For 7 crystals that contain fluorine, the minimum direct gaps were calculated with r2SCAN, using GPAW, and are collected in the table that follows. The crystal structures used here had previously been relaxed with PBE+D3(BJ). The column of mean atomic masses is derived from the formulas and not from the calculations.

| crystal | structure | mean atomic mass (u) | minimum direct gap (eV) |
|---|---|---|---|
| HfI2F2 | Cmmm | 94.06 | 1.9 |
| AgAsNF | R3m | 53.95 | 1.7 |
| TeF4 | P2_12_12_1 | 40.72 | 4.3 |
| NaAsNF | R3m | 32.73 | 2.3 |
| SeF4 | P2_12_12_1 | 30.99 | 4.5 |
| LiAsNF | R3m | 28.72 | 2.8 |
| SF4 | P2_12_12_1 | 21.61 | 5.1 |

The minimum direct gap ranges from 1.7 eV for AgAsNF to 5.1 eV for SF4. In most cases, the crystals whose mean atomic mass is higher are those whose minimum direct gap is smaller. One exception is HfI2F2. Its mean atomic mass of 94.06 u exceeds the 53.95 u of AgAsNF, while its minimum direct gap, at 1.9 eV, is larger than that of AgAsNF, at 1.7 eV. Averaged over the 3 crystals that contain nitrogen, the minimum direct gap is 2.3 eV. For the remaining crystals the mean is 3.9 eV.